A table of mean nearest-neighbour distance and density for crystals that contain beryllium

The 10 crystals that contain beryllium in the table were treated with PET-OMat-S in UPET, and their mean nearest-neighbour distance and density are given as calculated.

| crystal | mean nearest-neighbour distance (Å) | density (g/cm³) |
|---|---|---|
| Be2C (antifluorite) | 1.8761 | 2.453 |
| BeCu2SnSe4 (I-42m) | 2.3531 | 5.373 |
| BeS2 (Cccm) | 2.0973 | 1.922 |
| BeS (wurtzite) | 2.1115 | 2.346 |
| Pr3BePSe4 (P-43m) | 2.5537 | 5.120 |
| Be2B (antifluorite) | 1.9835 | 1.992 |
| BeCdTeSe (R3m) | 2.6821 | 6.329 |
| VBe2 (P6_3/mmc) | 2.2738 | 3.938 |
| Ti2MnBe (Heusler) | 2.5671 | 5.091 |
| LiBe2AgP2 (P4mm) | 2.3401 | 3.921 |

No crystal in the table exceeds BeCdTeSe in density, at 6.329 g/cm³, and none falls below BeS2, at 1.922 g/cm³. Crystals with a larger mean nearest-neighbour distance tend to have a higher density as well. Compared with Be2C, BeS2 has a larger mean nearest-neighbour distance (2.0973 Å against 1.8761 Å) but a lower density (1.922 g/cm³ against 2.453 g/cm³), contrary to the trend. The same irregularity appears for Ti2MnBe relative to BeCu2SnSe4: a larger mean nearest-neighbour distance of 2.5671 Å, compared with 2.3531 Å, goes with a lower density of 5.091 g/cm³, compared with 5.373 g/cm³. Averaged over the 3 crystals that contain selenium, the density is 5.607 g/cm³, against 3.095 g/cm³ for the rest.